With LDA in FLEUR MaX-R8.1, the Fermi velocity and density of states near the Fermi level were calculated for 13 crystals of space group R-3m. The results are listed in the table. A separate method, PBEsol, was used earlier to relax the structures. The mean atomic mass is not a result of the calculations. It follows from the formula.

```
crystal  mean Fermi velocity (×10⁵ m/s)  mean atomic mass (u)  DOS within 0.2 eV of the Fermi level (states/eV per atom)
AgAu                              13.38                 152.4                                                      0.274
Au                                12.66                 197.0                                                      0.292
CuSn                              12.50                  91.1                                                      0.354
ZnCu                              11.57                  64.5                                                      0.272
Ga2TeS                             8.88                  74.8                                                      0.405
WMo3                               7.62                 117.9                                                      0.583
Al3Ni                              6.93                  34.9                                                      0.313
TaRu                               4.32                 141.0                                                      1.179
CoPt                               3.95                 127.0                                                      1.064
CoPd                               3.49                  82.7                                                      1.125
CoNi                               3.37                  58.8                                                      1.098
TiCrC2                             2.87                  31.0                                                      0.482
FeNi3                              2.52                  58.0                                                      1.367
```

Of all entries, the density of states near the Fermi level of FeNi3 is highest (1.367 states/eV per atom). That of ZnCu is lowest (0.272 states/eV per atom). A tendency is seen between Fermi velocity and density of states near the Fermi level. Where the Fermi velocity is higher, the density of states near the Fermi level is mostly lower. TaRu is an exception. Its Fermi velocity is higher than that of TiCrC2 (4.32 ×10⁵ m/s against 2.87 ×10⁵ m/s). Yet its density of states near the Fermi level, 1.179 states/eV per atom, is higher than that of TiCrC2, 0.482 states/eV per atom. Of these crystals, 3 contain cobalt. Their mean density of states near the Fermi level is 1.096 states/eV per atom. For the others, it is 0.552 states/eV per atom.